For 18 crystals that contain indium I ran LDA calculations in SIESTA to get the density and mean nearest-neighbour distance. The values are in the table. The mean atomic mass is fixed by the formula, so it is not part of the calculated results.

| crystal | mean atomic mass (u) | density (g/cm³) | mean nearest-neighbour distance (Å) |
|---|---|---|---|
| In2NiAu (P2/m) | 121 | 10.63 | 2.639 |
| AlInPt (half-Heusler) | 112 | 9.70 | 2.655 |
| InCu2 (cubic Laves) | 81 | 9.48 | 2.607 |
| In6AsN5 (P31m) | 69 | 6.82 | 2.186 |
| Ga2InN3 (I-4m2) | 49 | 6.59 | 1.980 |
| GaInGeTe4 (I-4m2) | 110 | 6.46 | 2.834 |
| ScIn3N4 (P-43m) | 56 | 6.18 | 2.105 |
| In2AgAuS4 (I-4) | 83 | 5.90 | 2.472 |
| InSe (P-6m2) | 97 | 5.70 | 2.644 |
| Ga4InSb5 (Cm) | 100 | 5.70 | 2.648 |
| GaIn2SbAs2 (P3m1) | 95 | 5.63 | 2.576 |
| LiInSn (half-Heusler) | 80 | 5.50 | 2.867 |
| Ga3In2Sb3P2 (Imm2) | 87 | 5.40 | 2.480 |
| Al2GaInO6 (Cm) | 33 | 5.28 | 1.839 |
| In3B2As3P2 (R3m) | 65 | 5.20 | 2.272 |
| Ca2In2O5 (Pmm2) | 43 | 4.79 | 2.069 |
| Al3In2AsP4 (R3m) | 51 | 3.75 | 2.396 |
| Al2GaInP4 (Amm2) | 45 | 3.54 | 2.371 |

Of all rows, LiInSn shows the largest mean nearest-neighbour distance, at 2.867 Å. The smallest mean nearest-neighbour distance belongs to Al2GaInO6, at 1.839 Å. Crystals with a higher mean atomic mass mostly have a larger mean nearest-neighbour distance as well, though not in every case. In2NiAu and LiInSn do not fit the trend: mean atomic mass 121 u against 80 u, yet mean nearest-neighbour distance 2.639 Å against 2.867 Å, so the mean nearest-neighbour distance of In2NiAu is smaller. The same kind of break shows up for In6AsN5 and Al3In2AsP4. With 69 u, In6AsN5 has a higher mean atomic mass than Al3In2AsP4 with 51 u, but In6AsN5 ends up with the smaller mean nearest-neighbour distance, 2.186 Å versus 2.396 Å.